## Calculated band gaps for crystals that contain arsenic

Let's look at 7 crystals that contain arsenic. We use CP2K with LDA to calculate their band gaps, and the table sums them up. We don't relax the structures in these runs. That step uses PBE, a different method, and happens first. We don't compute the mean atomic mass. It follows directly from the chemical formula.

| crystal | band gap (eV) | mean atomic mass (u) |
|---|---|---|
| Ga4Sb3As (Amm2) | 0.0 | 90 |
| ZrAs2 (Pnma) | 0.0 | 80 |
| Ga3Sb4As7 (R3m) | 0.0 | 87 |
| Ga3As2P (Imm2) | 0.4 | 65 |
| AlGaAsP (Cm) | 1.0 | 51 |
| Al2AsP (P-4m2) | 1.5 | 40 |
| ScPb2AsO6 (Fm-3m) | 2.3 | 63 |

The table shows a clear tendency. Crystals whose band gap is larger mostly have a mean atomic mass that is lower. Compare ScPb2AsO6 with AlGaAsP. With 2.3 eV against 1.0 eV, ScPb2AsO6 has the larger band gap, yet its mean atomic mass of 63 u comes out higher than the 51 u we find for AlGaAsP. We get a mean band gap of 0.3 eV for the 4 crystals that contain gallium and 1.3 eV for all the others.